We calculate the elastic constant C44, formation energy and mean nearest-neighbour distance of 6 crystals that contain oxygen. We use PBE+D3 and run the calculations in CP2K. The table below shows the results. The column of mean atomic mass needs no calculation. The formula determines it.

```
crystal,structure,C44 (GPa),formation energy (eV/atom),mean atomic mass (u),mean nearest-neighbour distance (Å)
ZnO,wurtzite,32.9,-1.45,40.7,2.00
SrO,rock salt,53.9,-2.80,51.8,2.58
BaCa3O,Pm-3m,20.9,-0.81,54.7,2.87
Ba2O3,I4_1md,18.5,-2.13,64.5,2.21
Ca3PbO,Pm-3m,50.5,-1.65,68.7,2.62
LaLuO3,P3m1,68.8,-3.41,72.4,2.29
```

The elastic constant C44 ranges from 18.5 GPa for Ba2O3 to 68.8 GPa for LaLuO3. Crystals with a higher formation energy mostly have a lower elastic constant C44. Ba2O3 has a formation energy of -2.13 eV/atom and an elastic constant C44 of 18.5 GPa. ZnO has a higher formation energy, -1.45 eV/atom. Its elastic constant C44, 32.9 GPa, is nonetheless higher. This pair goes against the trend.